# Results table: mean nearest-neighbour distance and density of crystals that contain tungsten

Calculated with PET-OMat-S in UPET, the mean nearest-neighbour distance and density of 10 crystals that contain tungsten are collected in the table below. The mean atomic mass is not a calculated result. It follows directly from the formula.

| crystal | mean atomic mass (u) | mean nearest-neighbour distance (Å) | density (g/cm³) |
|---|---|---|---|
| WMoO6 (P4mm) | 47.0 | 1.8427 | 5.455 |
| Hf4W2SiGeO16 (P-4m2) | 59.9 | 1.8780 | 8.050 |
| WB2 (R-3m) | 68.5 | 1.9375 | 12.321 |
| Cu2WSnO6 (R-3) | 52.6 | 1.9899 | 7.629 |
| Ag2WSnO6 (R-3) | 61.4 | 2.0566 | 8.167 |
| WPb2O5 (Pnma) | 84.8 | 2.0763 | 9.288 |
| Nb2WMo2 (Fmm2) | 112.3 | 2.7438 | 11.104 |
| WMo (Amm2) | 139.9 | 2.7450 | 14.534 |
| WMo (Imma) | 139.9 | 2.7466 | 14.539 |
| TiCuW2 (R3m) | 119.8 | 2.7548 | 12.730 |

Mean nearest-neighbour distance ranges from 1.8427 Å for WMoO6 up to 2.7548 Å for TiCuW2. As a general tendency, a larger mean nearest-neighbour distance goes with a higher mean atomic mass in this table. One exception: TiCuW2 has the larger mean nearest-neighbour distance (2.7548 Å against 2.7450 Å for WMo (Amm2)), yet its mean atomic mass (119.8 u) is lower than that of WMo (Amm2) (139.9 u).